This table lists 11 crystals of space group P4/mmm with their mean nearest-neighbour distance, minimum direct gap and density. All values were calculated with PBE in VASP.

| crystal | mean nearest-neighbour distance (Å) | minimum direct gap (eV) | density (g/cm³) |
|---|---|---|---|
| Ba3ZnP2Te | 2.8878 | 0.7 | 4.265 |
| Zr2AgSbO6 | 2.2190 | 1.1 | 6.042 |
| HfTi2Pb3O9 | 2.1507 | 1.7 | 8.752 |
| CsScHf2O6 | 2.1981 | 2.1 | 7.526 |
| Mg2InTlH6 | 2.1692 | 2.1 | 4.786 |
| LiZr2BiO6 | 2.2235 | 2.4 | 5.834 |
| SrHf2PbO6 | 2.2396 | 3.2 | 8.717 |
| RbLaZr2O6 | 2.2479 | 3.2 | 5.751 |
| La2AlGaO6 | 2.0708 | 3.6 | 6.771 |
| Na2ClF | 2.6420 | 5.1 | 2.226 |
| KLiF2 | 2.4970 | 5.6 | 2.219 |

The largest mean nearest-neighbour distance in the table belongs to Ba3ZnP2Te, at 2.8878 Å, and the smallest to La2AlGaO6, at 2.0708 Å. A higher density usually comes with a smaller mean nearest-neighbour distance in this table, with some exceptions. Not every pair follows this. SrHf2PbO6 has a higher density than Mg2InTlH6, 8.717 g/cm³ against 4.786 g/cm³, yet its mean nearest-neighbour distance is larger: 2.2396 Å against 2.1692 Å.